**The density and volume per atom of crystals of space group I4_1/amd compared**

For this exercise we take 10 crystals of space group I4_1/amd and tabulate their density and volume per atom, values that were calculated with MACE-MPA-0 using MACE.

\begin{tabular}{lrr}
\hline
crystal & density (g/cm³) & volume per atom (Å³) \\
\hline
ScAgSe2 & 5.663 & 22.783 \\
ThSi2 & 7.857 & 20.305 \\
LaAsO4 & 4.988 & 15.415 \\
BiVO4 & 6.054 & 14.809 \\
Al2Ni & 4.369 & 14.272 \\
NiPt & 15.601 & 13.506 \\
LiCoF4 & 3.138 & 12.512 \\
Cu4O3 & 5.807 & 12.344 \\
Mo2N & 9.270 & 12.295 \\
LuPO4 & 6.401 & 11.672 \\
\hline
\end{tabular}

The volume per atom is largest for ScAgSe2, at 22.783 Å³, and smallest for LuPO4, at 11.672 Å³. If we compare the volume per atom with the density, no clear pattern emerges from these crystals. The relation we need is simple. Density is the mean atomic mass divided by the volume per atom, and when these are expressed in u and Å³, the factor 1.6605 converts the quotient into g/cm³. A similar volume per atom does not guarantee a similar density. For LiCoF4 and Mo2N the volume per atom is 12.512 Å³ and 12.295 Å³, but the density is 3.138 g/cm³ and 9.270 g/cm³.